Here are the minimum direct gaps of 8 crystals that contain arsenic, as obtained from HSE06 calculations with the unnamed code. All geometries come from an earlier relaxation with PBE. The mean atomic mass follows from the formula alone and was not computed.

| crystal | structure | mean atomic mass (u) | minimum direct gap (eV) |
|---|---|---|---|
| In2AsP | P-4m2 | 83.9 | 0.7 |
| Ga2SbAs | P-4m2 | 84.0 | 0.4 |
| AlAs | zinc blende | 51.0 | 2.7 |
| Ga2AsP | P-4m2 | 61.3 | 1.7 |
| Ba2Al4AsP3 | P2_1 | 55.0 | 1.7 |
| AlInAsP | P-4m2 | 61.9 | 1.6 |
| Al2AsP | P-4m2 | 40.0 | 2.1 |
| Y2TaAsO8 | Cm | 46.8 | 4.8 |

Of all entries, Y2TaAsO8 has the largest minimum direct gap (4.8 eV), while the minimum direct gap of Ga2SbAs is smallest (0.4 eV). There is a tendency for the mean atomic mass to be lower where the minimum direct gap is larger. The trend breaks for AlAs and Al2AsP. Although AlAs has the larger minimum direct gap of the two (2.7 eV and 2.1 eV), its mean atomic mass is higher, at 51.0 u against 40.0 u. For Al2AsP 2.1 eV, Ga2AsP 1.7 eV, In2AsP 0.7 eV, where only one element moves down the group, the minimum direct gap goes down each time.